For 9 crystals of space group C2/m, the densities of states near the Fermi level were calculated with LAK, using VASP 6.6.1. The results are given in the following table. These calculations were performed on structures relaxed in advance with PBE. The mean atomic mass given in the table was not a result of the calculations but followed directly from the chemical formula.

| crystal | DOS within 0.2 eV of the Fermi level (states/eV per atom) | mean atomic mass (u) |
|---|---|---|
| InCuTe2 | 0.608 | 108.39 |
| Co2TeO | 0.473 | 65.37 |
| Ge3Sn4 | 0.419 | 98.96 |
| TiInN2 | 0.391 | 47.68 |
| CsKCr4As4 | 0.353 | 67.97 |
| NbW6 | 0.332 | 170.85 |
| Si4Ge3 | 0.282 | 47.18 |
| Ag2GePbS4 | 0.279 | 77.98 |
| MgAg2 | 0.249 | 80.02 |

The density of states near the Fermi level ranged from 0.249 states/eV per atom for MgAg2 to 0.608 states/eV per atom for InCuTe2. Within this set of crystals, the density of states near the Fermi level and the mean atomic mass showed no clear connection.